## Density of states near the Fermi level and mean nearest-neighbour distance computed for a set of crystals of three elements

Each of the 20 crystals of three elements in the table was calculated with LDA in SIESTA, and the table gives the resulting density of states near the Fermi level and mean nearest-neighbour distance.

```
crystal                DOS within 0.2 eV of the Fermi level (states/eV per atom)  mean nearest-neighbour distance (Å)
InAgSe2 (R3m)                                                              0.179                               2.5688
Hf3C2N (I4/mmm)                                                            0.195                               2.2609
TiAlN2 (I-42d)                                                             0.576                               1.9078
ZrTiSe4 (I-4m2)                                                            0.280                               2.5545
HfNb2O6 (I4/mmm)                                                           0.901                               2.1388
GaInPt (half-Heusler)                                                      0.381                               2.6550
Sc2ZnPd (Heusler)                                                          0.634                               2.8001
Sc3CoC4 (Immm)                                                             0.379                               1.8561
Pd2PbO3 (Cmmm)                                                             0.616                               2.1056
Ti3CN2 (P-3m1)                                                             0.367                               2.0983
Zr2SeS (Imm2)                                                              0.105                               2.6437
Co2NiSi6 (P-3m1)                                                           0.214                               2.2727
ZrWN (P3m1)                                                                0.309                               2.1462
NbPI (P3m1)                                                                1.093                               2.5956
IrRu3Si4 (Pm)                                                              0.487                               2.4217
BaBiO3 (C2/m)                                                              0.094                               2.2610
VW2N3 (R32)                                                                0.496                               2.1157
ZnNiPt2 (C2/m)                                                             0.892                               2.6020
TiWSi2 (P-6m2)                                                             0.430                               2.5644
Hg2TeS (R-3m)                                                              0.463                               2.7962
```

In this table, density of states near the Fermi level and mean nearest-neighbour distance show no clear relation to each other. The mean density of states near the Fermi level is 0.188 states/eV per atom for the 3 crystals that contain selenium and 0.502 states/eV per atom for all other entries. The density of states near the Fermi level ranges from 0.094 states/eV per atom for BaBiO3 to 1.093 states/eV per atom for NbPI.